Computed formation energy, volume per atom and elastic constant C11 for crystals that contain magnesium

Calculated formation energy, volume per atom and elastic constant C11 for 10 crystals that contain magnesium follow. Method: SevenNet-l3i5, program: SevenNet. Calculations like these say nothing about synthesis. Some of the crystals listed exist only on paper.

| crystal | structure | formation energy (eV/atom) | volume per atom (Å³) | C11 (GPa) |
|---|---|---|---|---|
| MgCdSn2O6 | R3 | -1.747 | 12.60 | 250.4 |
| MgZn3SnO6 | R3m | -1.627 | 12.35 | 210.8 |
| Mg2Zn2CdO5 | R3m | -1.787 | 13.21 | 171.9 |
| MgZn3Cu2O6 | R3 | -1.241 | 12.20 | 149.6 |
| MgZnCd2O4 | P3m1 | -1.472 | 14.64 | 134.7 |
| MgZnSiGeP4 | I-4 | -0.320 | 20.98 | 97.0 |
| MgSiAs2 | I-42d | -0.314 | 24.10 | 84.5 |
| Mg2GeSnSe6 | R3 | -0.547 | 24.36 | 83.5 |
| MgHg2SeS2 | P3m1 | -0.537 | 27.00 | 69.8 |
| Mg4AsCl5 | P-62m | -1.504 | 25.62 | 49.4 |

- As a rule, the elastic constant C11 is lower in crystals whose volume per atom is larger.
- The tendency does not hold for MgCdSn2O6 and MgZn3Cu2O6. Despite a larger volume per atom (12.60 Å³ against 12.20 Å³), MgCdSn2O6 has a higher elastic constant C11, 250.4 GPa against 149.6 GPa.
- The 5 crystals that contain oxygen have a mean elastic constant C11 of 183.5 GPa. The others average 76.8 GPa.